### Calculated shear modulus, longitudinal speed of sound, formation energy and mean nearest-neighbour distance of crystals that contain silicon

Using PET-MAD-S 1.6 in UPET, we obtained the shear modulus, longitudinal speed of sound, formation energy and mean nearest-neighbour distance of 11 crystals that contain silicon. The table shows them.

```
crystal             shear modulus (GPa)  longitudinal speed of sound (km/s)  formation energy (eV/atom)  mean nearest-neighbour distance (Å)
Pt4SiSn3 (Pm)                        40                                3.73                     −0.5323                               2.5811
ZrTaSi2 (Cmmm)                       38                                4.76                     −0.3588                               2.6175
Ti2PtIrSi4 (Pm)                      43                                4.91                     −0.5236                               2.4050
Y2Re4SiGeC2 (Amm2)                   74                                5.08                     −0.4794                               2.2002
ZrHf3Si2N2 (Pm)                      87                                5.15                     −1.1865                               2.3507
Ti2Pt2SiGe (R3m)                     69                                5.24                     −1.0063                               2.5357
TaWSi2Ge2 (P4mm)                    143                                5.78                     −0.1420                               2.6638
ZrTiSi2Ge2 (C2)                      77                                6.07                     −0.4506                               2.6356
Si9Ge5 (R3m)                         50                                6.53                      0.0055                               2.3775
Mg4Si3GeN8 (P1)                     105                                9.41                     −1.2320                               1.8318
BeSiN2 (Pca2_1)                     162                               11.11                     −1.3175                               1.7023
```

Longitudinal speed of sound and shear modulus mostly rise together. A higher longitudinal speed of sound usually comes with a higher shear modulus. Si9Ge5 and ZrHf3Si2N2 go against this trend. The longitudinal speed of sound of Si9Ge5 is higher (6.53 km/s against 5.15 km/s). Yet its shear modulus is lower: 50 GPa against 87 GPa.